Density and volume per atom: values for crystals that contain manganese

The following entries cover 13 crystals that contain manganese. Their density and volume per atom are calculated values, obtained with SevenNet-l3i5+D3(BJ) in SevenNet. The mean atomic mass is not a calculated result but follows directly from the formula.

| crystal | mean atomic mass (u) | density (g/cm³) | volume per atom (Å³) |
|---|---|---|---|
| MnBi2Te4 (R-3m) | 140 | 7.82 | 29.831 |
| MnBi2Te2Se2 (R-3m) | 127 | 7.51 | 27.995 |
| NaMn2InTe4 (I-42m) | 95 | 4.70 | 33.456 |
| MnCdSe2 (P3m1) | 81 | 5.04 | 26.770 |
| MnAlFe2 (Heusler) | 48 | 7.22 | 11.127 |
| SrMnO3 (C222_1) | 38 | 5.24 | 12.072 |
| Sr2TiMnO6 (P4/mmm) | 37 | 5.34 | 11.641 |
| SrCaTiMnO6 (Pmmm) | 33 | 4.77 | 11.365 |
| K2MnF4 (I4/mmm) | 30 | 2.94 | 16.865 |
| Ca2TiMnO6 (P4/mmm) | 28 | 4.17 | 11.107 |
| Ca2Ti2MnO8 (C2/m) | 28 | 3.79 | 12.098 |
| NaMnO2 (P2/c) | 27 | 4.13 | 11.049 |
| Li2Mn3NiO8 (R-3m) | 26 | 4.31 | 10.057 |

- At one end of the range stands NaMn2InTe4, with a volume per atom of 33.456 Å³. At the other stands Li2Mn3NiO8, with 10.057 Å³.
- A larger volume per atom generally goes with a higher mean atomic mass in this table, with some exceptions.
- The tendency does not hold for K2MnF4 and MnAlFe2. With a volume per atom of 16.865 Å³, K2MnF4 exceeds MnAlFe2 (11.127 Å³), while its mean atomic mass of 30 u is lower than the 48 u of MnAlFe2.
- Splitting the table gives a mean volume per atom of 30.427 Å³ for the 3 crystals that contain tellurium and of 13.415 Å³ for all others.

Whether every one of these crystals can actually be made is not shown by such calculations. Some are known only on paper.